Calculated Young's modulus and elastic constant C11 of crystals of space group Fm-3m that contain oxygen

Each row gives Young's modulus and elastic constant C11 for one of 18 crystals of space group Fm-3m that contain oxygen. The values come from PBEsol calculations in Quantum ESPRESSO 7.5.

```
crystal	Young's modulus (GPa)	C11 (GPa)
Ba2LiBrO6	122	128.16
Ba6GeO8	103	143.33
Ba2PdWO6	49	151.36
Ba2NaClO6	136	160.96
ZnWPb2O6	131	211.95
Ca6GeO8	180	216.68
BaGe2PbO6	279	272.15
Ba2NbAlO6	259	272.22
Sr2TiPbO6	190	286.14
Ca2MgSO6	251	286.80
SrGe2PbO6	292	297.72
Ba2TiMnO6	287	309.17
Sr2VAlO6	296	314.22
Sr2NbAlO6	281	319.72
Sr2TaAlO6	286	325.05
Sr2TiMnO6	295	348.34
K2TaNbO6	309	436.50
Na2TaNbO6	284	455.07
```

The elastic constant C11 ranges from 128.16 GPa for Ba2LiBrO6 to 455.07 GPa for Na2TaNbO6. A higher Young's modulus tends to go with a higher elastic constant C11. This is a tendency, not a strict rule.

Sr2VAlO6 and Na2TaNbO6 go against this tendency. Sr2VAlO6 has the higher Young's modulus of the two (296 GPa against 284 GPa). Yet its elastic constant C11 is lower: 314.22 GPa against 455.07 GPa. The elastic constant C11 grows at each step down the group in the series Sr2VAlO6 314.22 GPa, Sr2NbAlO6 319.72 GPa, Sr2TaAlO6 325.05 GPa. Compare Ba2TiMnO6 (Young's modulus 287 GPa, elastic constant C11 309.17 GPa) with Na2TaNbO6 (Young's modulus 284 GPa, elastic constant C11 455.07 GPa). The Young's moduli are close, the elastic constants C11 clearly differ. Mean elastic constant C11: 405.54 GPa for the 3 crystals that contain tantalum, 247.93 GPa for the rest.